For 6 crystals of space group R32 we calculated the band gap and effective electron mass with r2SCAN+rVV10, using VASP, and the results are collected in the table below. The geometries used here come from earlier relaxations with r2SCAN. The mean atomic mass is not a result of the calculations but follows directly from the formula.

```
crystal	band gap (eV)	mean atomic mass (u)	electron mass (mₑ)
CdSnO3	1.047	56	0.184
ZnSnO3	1.754	46	0.215
MgSnO3	2.995	38	0.287
ScInO3	3.458	42	0.364
ScGaO3	4.516	33	0.472
ScAlO3	4.939	24	1.973
```

Across the table, the effective electron mass ranges from 0.184 mₑ for CdSnO3 to 1.973 mₑ for ScAlO3. In this table the order by effective electron mass matches the order by band gap exactly. Along ScAlO3 1.973 mₑ, ScGaO3 0.472 mₑ, ScInO3 0.364 mₑ, with only one element changing down its group, the effective electron mass goes down each time. The mean effective electron mass is 0.229 mₑ among the 3 crystals that contain tin and 0.936 mₑ among those that do not.